This table collects shear modulus and volume per atom for 12 crystals that contain zirconium, each calculated with PBEsol in VASP.

| crystal | structure | shear modulus (GPa) | volume per atom (Å³) |
|---|---|---|---|
| ZrS2 | I-42d | 4.9 | 29.132 |
| ZrCd3 | Cu3Au type | 36.5 | 20.488 |
| ZrHfO4 | R-3m | 116.3 | 10.692 |
| ZrCdO3 | R-3 | 45.8 | 13.188 |
| Ca2ZrSnO6 | P4/mmm | 86.5 | 13.396 |
| ZrHf2Si4SnO16 | P-4m2 | 102.7 | 10.766 |
| ZrSi | rock salt | 48.0 | 19.079 |
| ZrGeN2 | P4/mmm | 82.4 | 11.827 |
| Zr3TiC4 | Pm-3m | 169.7 | 12.118 |
| Zr2HfC3 | I4/mmm | 176.2 | 12.563 |
| ZrPtGe | half-Heusler | 64.8 | 19.228 |
| ZrHfCN | P4/mmm | 195.0 | 12.019 |

The volume per atom is largest for ZrS2 and smallest for ZrHfO4, at 29.132 Å³ and 10.692 Å³ respectively. As a rule, the entries with a higher shear modulus are those with a smaller volume per atom. Zr2HfC3 and ZrHf2Si4SnO16 go against this: Zr2HfC3 has the higher shear modulus of the two (176.2 GPa against 102.7 GPa), yet its volume per atom is larger, 12.563 Å³ against 10.766 Å³.